For 11 crystals that contain titanium, bulk modulus, volume per atom, minimum optical phonon frequency and formation energy were calculated with PET-OMat-S in UPET. The table sums up what came out.

\begin{tabular}{lrrrrr}
\hline
crystal & structure & bulk modulus (GPa) & volume per atom (Å³) & min. optical phonon at Γ (cm⁻¹) & formation energy (eV/atom) \\
\hline
ZrHfTiN3 & C2/m & 236.5 & 11.20 & 120 & -1.71 \\
Ti6SeS5 & P-6m2 & 133.4 & 15.17 & 89 & -1.39 \\
TiNbAl2Pt4 & P4/mmm & 189.2 & 15.55 & 41 & -0.81 \\
Zr2Ti2Si3Ge & Pm & 135.5 & 16.76 & 135 & -0.78 \\
Ti2NiIrGe2 & Pmn2\_1 & 167.9 & 14.82 & 70 & -0.68 \\
ZrTi2NbSi6Ge2 & C2 & 132.2 & 15.45 & 139 & -0.49 \\
Hf4TiB5 & Immm & 167.1 & 13.64 & 79 & -0.39 \\
ZrTiTa2Si4 & Pmmm & 151.5 & 16.15 & -57 & -0.36 \\
Ti3NbCo8 & P-4m2 & 183.8 & 12.33 & 36 & -0.27 \\
TiAlRu6 & Pmm2 & 219.7 & 14.10 & 90 & -0.16 \\
TiGa12 & Im-3 & 56.1 & 18.04 & 46 & -0.08 \\
\hline
\end{tabular}

Sorting by bulk modulus mostly sorts by volume per atom in reverse: crystals with a higher bulk modulus generally show a smaller volume per atom. Compare TiNbAl2Pt4 with Hf4TiB5: TiNbAl2Pt4 has the higher bulk modulus, 189.2 GPa against 167.1 GPa, and still its volume per atom is larger, 15.55 Å³ against 13.64 Å³. Of all the crystals listed, ZrHfTiN3 has the highest bulk modulus (236.5 GPa) and TiGa12 the lowest (56.1 GPa). If a frequency in the table is negative, it is really an imaginary frequency, and the structure it belongs to is not stable in this form. One caveat: not all of these crystals are known to be makeable, and calculations of this kind do not settle that. Some are paper-only.